Summary of formation energy, density of states near the Fermi level and density in crystals that contain lithium

Here we give calculated formation energy, density of states near the Fermi level and density for 10 crystals that contain lithium. All values come from PBEsol runs in VASP.

| crystal | structure | formation energy (eV/atom) | DOS within 0.2 eV of the Fermi level (states/eV per atom) | density (g/cm³) |
|---|---|---|---|---|
| Li2La | cubic Laves | 0.12 | 1.4 | 3.3 |
| Li2BiSbS6 | R-3 | -0.29 | 0.7 | 4.2 |
| LiIn2Sn | Heusler | -0.09 | 0.6 | 6.1 |
| LiNi2Si | Heusler | -0.55 | 0.6 | 6.1 |
| LiNiCu2 | P4/mmm | 0.01 | 0.5 | 7.2 |
| Li3Mg3Ag2 | Amm2 | -0.15 | 0.3 | 3.6 |
| LiLaSnP2 | Pmmm | -0.79 | 0.3 | 5.3 |
| Cs2LiGaI6 | P4/mmm | -1.17 | 0.2 | 4.8 |
| NaLiNb2S6 | R32 | -0.91 | 0.1 | 3.4 |
| Li2AgBi | F-43m | -0.38 | 0.1 | 7.2 |

On the whole, entries whose formation energy is higher also show a higher density of states near the Fermi level. Compare LiNiCu2 and Li2BiSbS6: LiNiCu2 has the higher formation energy, 0.01 eV/atom against -0.29 eV/atom, yet its density of states near the Fermi level of 0.5 states/eV per atom is lower than the 0.7 states/eV per atom found for Li2BiSbS6. Of all entries, Li2La has the highest formation energy, at 0.12 eV/atom, and Cs2LiGaI6 the lowest, at -1.17 eV/atom.

Some of these crystals exist only on paper, and calculations like these cannot tell which ones can be made.